**Crystals of the CsCl type: Fermi velocity and volume per atom**

For 14 crystals of the CsCl type, we calculated the Fermi velocity and volume per atom with PBE+D3 as implemented in CP2K.

| crystal | mean Fermi velocity (×10⁵ m/s) | volume per atom (Å³) |
|---|---|---|
| LaAg | 4.4 | 27.702 |
| SrMg | 5.5 | 36.587 |
| SrCd | 5.8 | 33.190 |
| SrHg | 6.3 | 31.201 |
| BaHg | 6.6 | 35.615 |
| CaCd | 7.2 | 27.497 |
| SrTl | 7.9 | 34.058 |
| CaHg | 7.9 | 26.275 |
| InAu | 10.5 | 20.744 |
| PbBi | 11.8 | 31.966 |
| LiHg | 11.9 | 17.806 |
| MgAg | 13.5 | 18.726 |
| LiPb | 14.8 | 22.482 |
| CdAg | 15.6 | 19.407 |

On the whole, the volume per atom and the Fermi velocity move in opposite directions, with a larger volume per atom mostly matching a lower Fermi velocity. BaHg and LaAg run against this tendency. BaHg has the larger volume per atom of the two (35.615 Å³ against 27.702 Å³), yet its Fermi velocity is higher (6.6 ×10⁵ m/s against 4.4 ×10⁵ m/s). SrTl and SrHg likewise run against the tendency. With 34.058 Å³, SrTl has a larger volume per atom than SrHg, which has 31.201 Å³. Nevertheless, the Fermi velocity of SrTl is higher: 7.9 ×10⁵ m/s versus 6.3 ×10⁵ m/s. Along CaHg 26.275 Å³, SrHg 31.201 Å³, BaHg 35.615 Å³, where only one element changes down a group, each step raises the volume per atom.